## Table of volume per atom, refractive index and density for crystals of space group P4/mmm

The table lists the volume per atom, refractive index and density of 7 crystals of space group P4/mmm, calculated with PBE in VASP 6.6.1.

| crystal | volume per atom (Å³) | long-wavelength refractive index | density (g/cm³) |
|---|---|---|---|
| CsNaTa2O6 | 13.4 | 2.410 | 7.618 |
| NaTlI2 | 36.4 | 2.251 | 5.484 |
| SrTi2SnO6 | 12.3 | 2.754 | 5.384 |
| MgZnO2 | 9.9 | 2.076 | 5.096 |
| Sr2SeS | 29.6 | 2.217 | 4.017 |
| Li2BrCl | 19.0 | 1.783 | 2.819 |
| RbNaH2 | 21.8 | 1.748 | 2.104 |

In general, where the refractive index is higher, the density is higher too. SrTi2SnO6 and CsNaTa2O6 go the other way. SrTi2SnO6 has the higher refractive index, 2.754 against 2.410, and still its density is lower, 5.384 g/cm³ against 7.618 g/cm³.